## Data set of point defects in crystals that contain selenium: outward shift of the neighbours, gap between filled and empty levels and maximum shift of a host atom

Each row of the table is one of 13 point defects in crystals that contain selenium, and the columns give its outward shift of the neighbours, gap between filled and empty levels and maximum shift of a host atom. The numbers were calculated in GPAW with PBE.

```
crystal      crystal structure                                                defect  mean outward shift of neighbours (Å)  gap between filled and empty levels (eV)  max. shift of a host atom (Å)
BaPbSeS                    R3m                          Pb vacancy, cell of 27 atoms                                  0.23                                       0.0                          0.277
InCuSeS                    R3m                           S vacancy, cell of 27 atoms                                  0.22                                       0.3                          1.142
Cd2TeSe                  P-4m2                   Te-on-Se antisite, cell of 32 atoms                                  0.13                                       0.5                          0.132
Zn2SeS                   P-4m2                    Zn-on-S antisite, cell of 32 atoms                                  0.12                                       0.1                          0.233
Ga2SeS                       –             Se-on-S antisite, sheet, cell of 36 atoms                                  0.03                                       2.0                          0.038
Bi2SeO2                 I4/mmm                   Se-on-Bi antisite, cell of 25 atoms                                  0.00                                       0.0                          0.350
WSeS                         –     Se vacancy (site 3 of 3), sheet, cell of 26 atoms                                 −0.04                                       1.2                          0.113
BiSb3Te4Se2                  –     Te vacancy (site 1 of 4), sheet, cell of 19 atoms                                 −0.08                                       0.4                          0.322
ZnSe                  wurtzite                          Se vacancy, cell of 35 atoms                                 −0.10                                       1.5                          0.793
LiGaSe2                    R3m  Se vacancy (next to 3 Ga and 1 Li), cell of 27 atoms                                 −0.13                                       0.9                          2.242
TeSe5                       P1            Se vacancy (site 1 of 5), cell of 29 atoms                                 −0.15                                       0.0                          0.256
AlInCu2Se4                 I-4                          In vacancy, cell of 31 atoms                                 −0.17                                       0.0                          0.178
Zn2CdSe3                  P3m1  Se vacancy (next to 3 Cd and 1 Zn), cell of 23 atoms                                 −0.27                                       1.2                          0.540
```

The outward shift of the neighbours and the gap between filled and empty levels do not follow each other in any clear way here.